# Films with (100) faces: density of states near the Fermi level, work function, mean nearest-neighbour distance and surface energy

Below are density of states near the Fermi level, work function, mean nearest-neighbour distance and surface energy for 7 films with (100) faces, as obtained from calculations with vdW-DF-cx in SIESTA 5.4.2.

```
crystal         crystal structure    film  DOS within 0.2 eV of the Fermi level (states/eV per atom)  work function (eV)  mean nearest-neighbour distance (Å)  surface energy (J/m²)
TiNbO4(100)                  Cmmm  13.2 Å                                                      0.444                4.92                                1.918                    1.0
CrO2(100)                P4_2/mnm   8.8 Å                                                      0.370                5.98                                1.831                    1.4
NbCrN(100)                 P4/nmm   6.0 Å                                                      0.816                3.60                                2.005                    3.6
TiIrO4(100)                  Cmmm  12.8 Å                                                      0.460                5.91                                1.923                    1.7
ReMo2(100)                   Fmmm   4.7 Å                                                      1.379                3.76                                2.559                    4.0
HfCoNiSi2(100)              I-4m2   5.6 Å                                                      0.983                4.46                                2.330                    2.8
Li2Sn5(100)                P4/mbm  10.2 Å                                                      0.424                3.71                                3.011                    0.7
```

- The density of states near the Fermi level ranges from 0.370 states/eV per atom for CrO2(100) to 1.379 states/eV per atom for ReMo2(100).
- Surface energy and density of states near the Fermi level tend to move together here. Crystals with a higher surface energy mostly show a higher density of states near the Fermi level.
- The tendency does not hold for CrO2(100) compared with TiNbO4(100). With surface energy values of 1.4 J/m² and 1.0 J/m², their densities of states near the Fermi level are 0.370 states/eV per atom and 0.444 states/eV per atom, so the density of states near the Fermi level of CrO2(100) is lower.